**Films with (11-20) faces and their calculated ionisation energy, minimum direct gap and electron affinity**

For 10 films with (11-20) faces, the ionisation energy, minimum direct gap and electron affinity were computed at the LDA level with VASP 6.6.1. The results are collected in the table. The geometries used here had been relaxed with PBEsol.

```
crystal          crystal structure             film  ionisation energy (eV)  minimum direct gap (eV)  electron affinity (eV)
Li4NCl(11-20)                 R-3m            7.2 Å                   3.735                      1.4                     2.3
Ge(11-20)                 P6_3/mmc  8.0 Å, H-capped                   4.774                      1.6                     3.4
CuH(11-20)                wurtzite            7.1 Å                   4.797                      0.8                     4.0
Y2SO2(11-20)                 P-3m1            7.5 Å                   4.803                      2.5                     2.4
Ge3TeSeS(11-20)               P3m1            9.9 Å                   4.892                      0.6                     4.3
Si(11-20)                 P6_3/mmc  7.6 Å, H-capped                   5.038                      1.9                     3.5
GeSn(11-20)                   R-3m  4.3 Å, H-capped                   5.076                      1.7                     3.7
AsP(11-20)                     R3m            5.4 Å                   5.168                      0.5                     4.9
MgSnO3(11-20)                  R-3            5.3 Å                   7.169                      2.0                     5.2
LiBiO3(11-20)                 R-3c            5.4 Å                   7.303                      0.5                     6.8
```

The ionisation energy ranges from 3.735 eV for Li4NCl(11-20) to 7.303 eV for LiBiO3(11-20). Crystals with a larger electron affinity tend to have a higher ionisation energy as well. Against this trend, the ionisation energy of CuH(11-20) (4.797 eV) is lower than that of Si(11-20) (5.038 eV), even though the electron affinity of CuH(11-20) (4.0 eV) is larger than that of Si(11-20) (3.5 eV). A mean ionisation energy of 6.425 eV is found for the 3 crystals that contain oxygen, compared with 4.783 eV for the remainder.